### Point defects in crystals that contain platinum: defect formation energy and maximum shift of a host atom

This table collects 10 point defects in crystals that contain platinum together with their defect formation energy and maximum shift of a host atom. The values come from calculations with r2SCAN, run in VASP.

| crystal | crystal structure | defect | defect formation energy (eV) | max. shift of a host atom (Å) |
|---|---|---|---|---|
| Hf2AlPt2Sb | I-42d | Hf-on-Pt antisite, cell of 24 atoms | 7.2 | 0.492 |
| YPtBi | half-Heusler | Bi interstitial, cell of 25 atoms | 4.4 | 0.171 |
| ZrPtSi | Pnma | Zr vacancy, cell of 23 atoms | 3.9 | 0.125 |
| KPt2S3 | R-3m | Pt-on-S antisite, cell of 24 atoms | 2.7 | 0.207 |
| ScPtSb | half-Heusler | Pt vacancy, cell of 23 atoms | 2.4 | 0.119 |
| Pt | fcc | N interstitial, cell of 28 atoms | 2.3 | 0.184 |
| CuPt2W | P4/mmm | W-on-Cu antisite, cell of 32 atoms | 1.4 | 0.038 |
| Pt7Sb | Fm-3m | Pt vacancy (next to 10 Pt and 2 Sb), cell of 31 atoms | 0.3 | 0.166 |
| FeNiPt2 | P4/mmm | Fe-on-Pt antisite, cell of 32 atoms | 0.3 | 0.048 |
| AuPt | R-3m | Au-on-Pt antisite, cell of 32 atoms | 0.1 | 0.030 |

Crystals with a larger maximum shift of a host atom mostly have a higher defect formation energy as well. Here is one case that does not fit: the maximum shift of a host atom is 0.184 Å for the N interstitial in Pt and 0.125 Å for the Zr vacancy in ZrPtSi, while the defect formation energy is 2.3 eV for the N interstitial in Pt and 3.9 eV for the Zr vacancy in ZrPtSi, so the N interstitial in Pt has the lower defect formation energy of the two. A further exception shows up when we compare the Pt-on-S antisite in KPt2S3 with the Bi interstitial in YPtBi. Even though the Pt-on-S antisite in KPt2S3 has the larger maximum shift of a host atom of the two (0.207 Å versus 0.171 Å), the defect formation energy of the Pt-on-S antisite in KPt2S3 is lower, with 2.7 eV while the Bi interstitial in YPtBi reaches 4.4 eV. The maximum shift of a host atom runs from 0.030 Å for the Au-on-Pt antisite in AuPt up to 0.492 Å for the Hf-on-Pt antisite in Hf2AlPt2Sb.